**Elastic constant C13, Poisson's ratio, Debye temperature and maximum zone-centre phonon frequency without LO shift of crystals of space group P3m1**

Calculations with SevenNet-0 in SevenNet gave the elastic constant C13, Poisson's ratio, Debye temperature and maximum zone-centre phonon frequency without LO shift listed here for 12 crystals of space group P3m1.

| crystal | C13 (GPa) | Poisson's ratio | elastic Debye temperature (K) | max. phonon at Γ, no LO shift (cm⁻¹) |
|---|---|---|---|---|
| NbW2CN2 | 134 | 0.3602 | 411.6 | 953.8 |
| ZrHfSnO6 | 181 | 0.3213 | 488.4 | 563.0 |
| AlGa3In2P6 | 44 | 0.3157 | 316.0 | 384.4 |
| Li3LaSbP | 32 | 0.3035 | 282.7 | 361.4 |
| Fe2Co5Ni3 | 94 | 0.3300 | 409.7 | 343.8 |
| Mg5HgSe2S4 | 34 | 0.3529 | 246.1 | 337.4 |
| Al3NiCu | 92 | 0.3755 | 374.0 | 325.6 |
| MgNiCu | 72 | 0.3530 | 337.3 | 314.7 |
| AlIn2SbAs2 | 33 | 0.3438 | 195.3 | 305.6 |
| ZnInNiSb | 51 | 0.4084 | 164.7 | 243.2 |
| RhIr2Mo | 229 | 0.4074 | 256.4 | 228.3 |
| Zn4TeSe3 | 34 | 0.3421 | 215.3 | 207.4 |

At 488.4 K, the Debye temperature of ZrHfSnO6 is the highest in the table. The lowest is that of ZnInNiSb, at 164.7 K. Crystals with a higher Debye temperature mostly have a higher maximum zone-centre phonon frequency without LO shift as well.

Compare Al3NiCu and Li3LaSbP: the Debye temperature is 374.0 K for Al3NiCu and 282.7 K for Li3LaSbP, while the maximum zone-centre phonon frequency without LO shift is 325.6 cm⁻¹ and 361.4 cm⁻¹. So the crystal with the higher Debye temperature here has the lower maximum zone-centre phonon frequency without LO shift. Fe2Co5Ni3 compared with AlGa3In2P6 gives a second exception. Its Debye temperature is higher (409.7 K against 316.0 K), and its maximum zone-centre phonon frequency without LO shift is nevertheless lower (343.8 cm⁻¹ against 384.4 cm⁻¹). Although their Debye temperatures are close (411.6 K for NbW2CN2, 409.7 K for Fe2Co5Ni3), the maximum zone-centre phonon frequency without LO shift of NbW2CN2 is 953.8 cm⁻¹ and that of Fe2Co5Ni3 is 343.8 cm⁻¹. The mean Debye temperature is 214.2 K for the 3 crystals that contain antimony and 339.4 K for the others.